### Calculated minimum optical phonon frequency, density and minimum direct gap for crystals that contain lithium

The minimum optical phonon frequency, density and minimum direct gap of 11 crystals that contain lithium are given in the table. All of them were obtained from calculations with PBEsol in the unnamed code.

| crystal | structure | min. optical phonon at Γ (cm⁻¹) | density (g/cm³) | minimum direct gap (eV) |
|---|---|---|---|---|
| LiNbO3 | R3c | 148 | 4.67 | 3.5 |
| CsLiTaNbO6 | R3m | 115 | 6.32 | 2.8 |
| Li2GaInS4 | I-4 | 95 | 3.22 | 2.5 |
| LiGaSnS4 | I-4 | 94 | 3.37 | 2.2 |
| NaLiO2 | P6_3/mmc | 72 | 2.49 | 2.3 |
| LiNbO3 | P2_1/c | 72 | 4.11 | 3.4 |
| LiTa2AgO6 | R3 | 65 | 8.33 | 2.3 |
| LiIn2AgS4 | I-4 | 52 | 4.24 | 1.2 |
| Na2LiCuTe2 | P-6m2 | 49 | 4.35 | 0.7 |
| LiCuBrF | P3m1 | -80 | 4.04 | 0.8 |
| Li2TaNbO6 | P4/m | -199 | 5.66 | 2.4 |

Of the crystals in the table, LiNbO3 (R3c) has the largest minimum direct gap (3.5 eV) and Na2LiCuTe2 the smallest minimum direct gap (0.7 eV). On the whole, the minimum optical phonon frequency goes up with the minimum direct gap: where the minimum direct gap is larger, the minimum optical phonon frequency is mostly higher too. The tendency does not hold for Li2TaNbO6 and LiGaSnS4. Although Li2TaNbO6 has a larger minimum direct gap (2.4 eV against 2.2 eV), its minimum optical phonon frequency (-199 cm⁻¹) is lower than that of LiGaSnS4 (94 cm⁻¹). Another pair that does not fit is LiNbO3 (P2_1/c) and Li2GaInS4. Although LiNbO3 (P2_1/c) has the larger minimum direct gap, at 3.4 eV versus 2.5 eV, its minimum optical phonon frequency is lower: 72 cm⁻¹ against 95 cm⁻¹ for Li2GaInS4. If you separate out the 4 crystals that contain niobium, their mean minimum direct gap is 3.0 eV, compared with 1.7 eV for the rest.

Before you use these phonon frequencies, keep in mind that any negative value stands for an imaginary frequency. Such a frequency shows that the structure given here is not stable.